# Crystals of two elements: calculated Young's modulus, density and elastic constant C12

The following values of Young's modulus, density and elastic constant C12 for 11 crystals of two elements are calculated, not measured. The calculations used MACE-MPA-0 as implemented in MACE.

\begin{tabular}{lrrr}
\hline
crystal & Young's modulus (GPa) & density (g/cm³) & C12 (GPa) \\
\hline
BaLi5 (P6/mmm) & 17.5 & 1.66 & 7 \\
NaH (rock salt) & 39.9 & 1.39 & 14 \\
SrCa3 (Cu3Au type) & 17.7 & 1.90 & 14 \\
AcLa7 (Fm-3m) & 39.9 & 6.57 & 16 \\
AsSe (rock salt) & 59.7 & 5.81 & 21 \\
AlN (Pa-3) & 281.9 & 3.37 & 80 \\
BP (wurtzite) & 247.4 & 2.94 & 94 \\
NiAg (R-3m) & 128.2 & 9.52 & 98 \\
Ni3Pd2 (R-3m) & 204.1 & 9.99 & 133 \\
FeNi7 (Fm-3m) & 250.4 & 8.78 & 167 \\
Ta6Cr7 (R-3m) & 174.6 & 12.50 & 175 \\
\hline
\end{tabular}

The density and the elastic constant C12 tend to go up and down together across the table. The tendency does not hold for BP and AcLa7. Although BP has a higher elastic constant C12 (94 GPa, against 16 GPa for AcLa7), its density of 2.94 g/cm³ is lower than the 6.57 g/cm³ of AcLa7. Of the crystals listed, Ta6Cr7 has the highest density (12.50 g/cm³) and NaH the lowest (1.39 g/cm³).